Computed ionisation energy and band gap for sheets that contain bismuth

Calculations with r2SCAN+rVV10 in VASP yield the ionisation energy and band gap of the 12 sheets that contain bismuth in the table. The geometries come from an earlier relaxation with PBE+D3(BJ).

```
crystal                         form  ionisation energy (eV)  band gap (eV)
Bi2TeSe2                    3 layers                   5.675           0.89
Bi5SbTe8Se                  2 layers                   5.078           0.61
BiSbBr6                     3 layers                   6.911           2.70
Bi2Se2S         parallel, Se over Se                   5.977           0.99
Bi2Sb2Te5Se             single layer                   5.317           0.95
LiBiCl4                     2 layers                   7.748           3.25
Bi2Te3                  single layer                   5.602           1.36
BiI3                        3 layers                   6.637           2.73
Bi3SbTe6                single layer                   5.448           1.19
BiSb3Te6                single layer                   5.187           1.00
Bi2Se3                  single layer                   6.210           1.25
MnBi2Te4     turned 180°, Te over Te                   4.857           0.82
```

On the whole, the ionisation energy rises with the band gap, though not in every case. An exception is BiSb3Te6: its band gap is larger than that of Bi2TeSe2 (1.00 eV against 0.89 eV), yet its ionisation energy is lower (5.187 eV against 5.675 eV). No crystal in the table exceeds the band gap of LiBiCl4 (3.25 eV), and none falls below that of Bi5SbTe8Se (0.61 eV).